**Transverse speed of sound, longitudinal speed of sound and Poisson's ratio of crystals that contain selenium**

The table lists transverse speed of sound, longitudinal speed of sound and Poisson's ratio for 12 crystals that contain selenium, calculated with PET-OMAD-S in UPET.

```
crystal     structure  transverse speed of sound (km/s)  longitudinal speed of sound (km/s)  Poisson's ratio
LiW6Se8           R-3                              1.62                                 3.0            0.300
CdPb2TeSe2       Immm                              1.59                                 3.1            0.323
ZnHgSnSeS3         P1                              1.79                                 3.2            0.264
ZnHg3Se4        P-43m                              1.50                                 3.2            0.356
CaAl2Se4          I-4                              1.90                                 3.4            0.279
K4SeS          P4/mmm                              2.12                                 3.8            0.274
GaInSe3      P6_3/mmc                              1.68                                 3.8            0.379
Zn3Cd3Se5S       P3m1                              1.92                                 3.9            0.345
Y2ZnSe4        spinel                              2.08                                 4.1            0.328
GeSe        rock salt                              2.36                                 4.4            0.300
Be3CdSe3S         R3m                              2.77                                 5.1            0.293
Mg2Cd2SeS3       Cmmm                              2.89                                 5.1            0.269
```

Of all entries, Mg2Cd2SeS3 has the highest transverse speed of sound (2.89 km/s) and ZnHg3Se4 the lowest transverse speed of sound (1.50 km/s). Crystals with a higher transverse speed of sound mostly have a higher longitudinal speed of sound as well. LiW6Se8 and ZnHg3Se4 go against this. The transverse speed of sound is 1.62 km/s for LiW6Se8 and 1.50 km/s for ZnHg3Se4, while the longitudinal speed of sound is 3.0 km/s for LiW6Se8 and 3.2 km/s for ZnHg3Se4, so LiW6Se8 has the lower longitudinal speed of sound despite its higher transverse speed of sound.